## Surface energy and work function across a set of films with (11-20) faces

The table below collects the surface energy and work function of 18 films with (11-20) faces, all of them calculated with PBEsol in Quantum ESPRESSO 7.5.

| crystal | crystal structure | film | surface energy (J/m²) | work function (eV) |
|---|---|---|---|---|
| BaAu2(11-20) | P6/mmm | 9.6 Å | 0.74 | 3.238 |
| Nb2C(11-20) | CdI2 type | 4.7 Å | 3.24 | 3.484 |
| SrMgCuSb2(11-20) | P3m1 | 6.7 Å | 0.50 | 3.517 |
| TaCu(11-20) | R-3m | 5.5 Å | 2.16 | 3.744 |
| Nb2CN(11-20) | R-3m | 7.8 Å | 2.96 | 3.829 |
| HfMoCN(11-20) | P3m1 | 5.9 Å | 2.89 | 3.978 |
| YAl2Si2(11-20) | P-3m1 | 4.2 Å | 1.19 | 3.989 |
| TaNb2N3(11-20) | P-6m2 | 5.9 Å | 3.24 | 4.197 |
| TiAs(11-20) | NiAs type | 5.4 Å | 1.71 | 4.248 |
| Ag(11-20) | hcp | 4.3 Å | 1.19 | 4.413 |
| RhMo(11-20) | WC type | 5.5 Å | 2.97 | 4.447 |
| PtSb2(11-20) | P-3m1 | 9.8 Å | 0.92 | 4.584 |
| CoCuSi4(11-20) | R-3m | 3.9 Å | 1.44 | 4.609 |
| Al6CoCu2Ag(11-20) | P3m1 | 6.2 Å | 1.39 | 4.614 |
| CoNi2Si6(11-20) | P-3m1 | 3.8 Å | 1.65 | 4.681 |
| NiTe(11-20) | NiAs type | 6.0 Å | 0.70 | 4.703 |
| IrRuSi4(11-20) | R-3m | 7.7 Å | 1.58 | 4.887 |
| LaCoO3(11-20) | R-3c | 10.8 Å | 1.29 | 4.914 |

In this table the work function does not follow the surface energy in any evident manner. The 4 crystals that contain cobalt have a mean work function of 4.704 eV, whereas the others average 4.090 eV.